## Point defects in crystals that contain tin, density of states near the Fermi level and change in volume per atom

Below are density of states near the Fermi level and change in volume per atom for 13 point defects in crystals that contain tin. The values were computed with PBEsol, using the unnamed plane-wave code.

```
crystal	crystal structure	defect	DOS within 0.4 eV of the Fermi level (states/eV per atom)	change in volume (%)
TiFe2Sn	Heusler	12.5% Co	0.460	0.29
NiCuAgSn	Pm	12.5% In	0.426	1.75
AuSnSb	P2_13	Ge-doped, cell of 24 atoms	0.412	-1.17
AuSn	NiAs type	12.5% Y	0.385	0.75
Cu3Sn	P6_3/mmc	5.56% Co	0.363	-0.83
Sn	diamond	Ni-doped, cell of 32 atoms	0.285	-2.66
ZnSnTeSe	R3m	In-doped, cell of 28 atoms	0.252	-2.54
Cu3Ag3Sn2	Pm	Cd-doped, cell of 32 atoms	0.242	0.87
MoSn3O8	Cmmm	3.12% P	0.241	2.70
Si4Sn3	R3m	12.5% Al	0.220	1.08
TaSi2SnC2	Imm2	25% N	0.206	-1.73
Si7Sn	P3m1	Mg-doped, cell of 32 atoms	0.164	1.64
Ge11Sn5	Pmm2	Ga-doped, cell of 32 atoms	0.122	-1.59
```

MoSn3O8 with 3.12% P has the largest change in volume per atom in the table (2.70 %), Ni-doped Sn the smallest (-2.66 %). The data show no clear dependence of density of states near the Fermi level on change in volume per atom.